The Young's modulus, Poisson's ratio and elastic constant C12 given here for 18 crystals that contain sulfur are calculated values, obtained with r2SCAN in the unnamed plane-wave code.

```
crystal     structure  Young's modulus (GPa)  Poisson's ratio  C12 (GPa)
Cd2HgSe2S       I-4m2                  41.58            0.371       34.1
CdHg2S3          P3m1                  42.55            0.380       49.2
Cd5Se2S3        I-4m2                  44.51            0.369       35.6
Cd2HgS3          P3m1                  44.61            0.376       49.1
MgCd3Se2S2       P3m1                  45.11            0.363       46.0
MgCd5SeS5        P31m                  46.65            0.367       49.4
Mg6Se5S            R3                  48.03            0.343       42.3
MgCdS2          P-4m2                  51.36            0.357       35.8
Zn5CdTe5S        P3m1                  57.08            0.309       36.9
PtTeS           F-43m                  64.84            0.287       38.9
BaS         rock salt                  65.14            0.256       17.6
Zn6Se5S            R3                  79.05            0.303       50.5
Ga2S3            R-3c                  88.65            0.348       86.9
Al3CuP2S2       P-4m2                 112.10            0.290       39.0
CeS         rock salt                 138.41            0.244       14.6
SrMnSO6          P312                 168.87            0.286      117.4
Ir3Sn2S2         R-3m                 170.88            0.283       99.3
NbVCS             R3m                 226.85            0.276       48.4
```

A higher Poisson's ratio is in general accompanied by a lower Young's modulus. An exception is formed by Ga2S3 and PtTeS: Ga2S3 has the higher Poisson's ratio (0.348 against 0.287), yet its Young's modulus is higher (88.65 GPa against 64.84 GPa).

Crystals that contain cadmium, 8 in number, average 0.361 in Poisson's ratio, while the remaining crystals average 0.292. PtTeS and Ir3Sn2S2 are nearly alike in Poisson's ratio (0.287 and 0.283) yet differ clearly in Young's modulus (64.84 GPa and 170.88 GPa).